**Crystals of space group P4/nmm and their calculated basal-plane Drude plasma energy, density and basal-plane product of resistivity and mean free path**

For 7 crystals of space group P4/nmm we calculated the basal-plane Drude plasma energy, density and basal-plane product of resistivity and mean free path with PBEsol in VASP, and the table collects the results.

```
crystal  basal-plane Drude plasma energy (eV)  density (g/cm³)  basal-plane product of resistivity and mean free path (×10⁻¹⁶ Ω m²)
LiTi                                      3.9            2.543                                                               12.688
TiGeSb                                    4.6            7.311                                                               12.572
TiCuW                                     4.9           11.401                                                                9.616
AgPd                                      6.4           11.483                                                                8.209
HfNbN                                     5.2           11.515                                                               10.725
TaNbN                                     6.3           12.396                                                                6.844
AuRh                                      5.0           16.299                                                                7.896
```

- As a rough pattern, crystals with a larger basal-plane product of resistivity and mean free path tend to have a lower density, though not every pair follows it.
- HfNbN and TiCuW go against the trend. HfNbN has the larger basal-plane product of resistivity and mean free path of the two (10.725 ×10⁻¹⁶ Ω m² versus 9.616 ×10⁻¹⁶ Ω m²), but its density of 11.515 g/cm³ is higher than the 11.401 g/cm³ we get for TiCuW.
- Averaged over the 3 crystals that contain titanium, the density is 7.085 g/cm³. Over the remaining crystals it is 12.923 g/cm³.